**Calculation record: band gaps of crystals that contain aluminium**

Listed below are 17 crystals that contain aluminium with their band gaps, calculated in Elk at the PBEsol level. Before these calculations, all structures had been relaxed with LDA. Unlike the other columns, the mean atomic mass comes directly from the formula.

| crystal | mean atomic mass (u) | band gap (eV) |
|---|---|---|
| BeAl (WC type) | 18.0 | 0.000 |
| Al2CO (P-6m2) | 20.5 | 1.979 |
| Al2PN (P3m1) | 24.7 | 0.000 |
| NbAlO4 (P-4m2) | 30.6 | 2.288 |
| YScAlN3 (P3m1) | 33.8 | 0.181 |
| MnAl (CsCl type) | 41.0 | 0.000 |
| NaZn2Al2 (I4/mmm) | 41.5 | 0.000 |
| InAlN2 (Cm) | 42.5 | 1.330 |
| LaAlO3 (cubic perovskite) | 42.8 | 3.487 |
| AlAs (wurtzite) | 51.0 | 1.629 |
| GaAlAs2 (P-4m2) | 61.6 | 1.105 |
| AlGaSbP (P3m1) | 62.4 | 0.300 |
| Al2SbAs (R3m) | 62.7 | 0.492 |
| Al2InAs3 (I-4m2) | 65.6 | 1.117 |
| AlSb (wurtzite) | 74.4 | 1.007 |
| GaAlSb2 (P3m1) | 85.1 | 0.221 |
| InAlSb2 (P-4m2) | 96.3 | 0.733 |

In this set, the band gap does not follow the mean atomic mass in any clear way. The mean atomic mass of InAlN2, 42.5 u, is close to that of LaAlO3, 42.8 u. Their band gaps differ clearly: 1.330 eV against 3.487 eV.